### Calculated density and volume per atom of crystals of the CsCl type

Calculated values of density and volume per atom are given for 7 crystals of the CsCl type. All calculations were carried out in UPET at the PET-MAD-S 1.6 level.

```
crystal  density (g/cm³)  volume per atom (Å³)
NaCl               2.353                 20.62
NaS                2.408                 18.98
MgSc               2.462                 23.35
TiAl               3.913                 15.88
AgCl               5.970                 19.93
ScPt              11.292                 17.65
AgRu              11.394                 15.22
```

An inverse relation between volume per atom and density is observed: a larger volume per atom mostly goes with a lower density. Compare MgSc and NaCl: the volume per atom is larger for MgSc (23.35 Å³ against 20.62 Å³), whereas the density of MgSc is higher (2.462 g/cm³ against 2.353 g/cm³). This does not follow the tendency.

The higher density of MgSc compared with NaCl is explained by its mean atomic mass of 34.63 u, against 29.22 u, which outweighs its larger volume per atom. The volumes per atom range from 15.22 Å³ for AgRu to 23.35 Å³ for MgSc.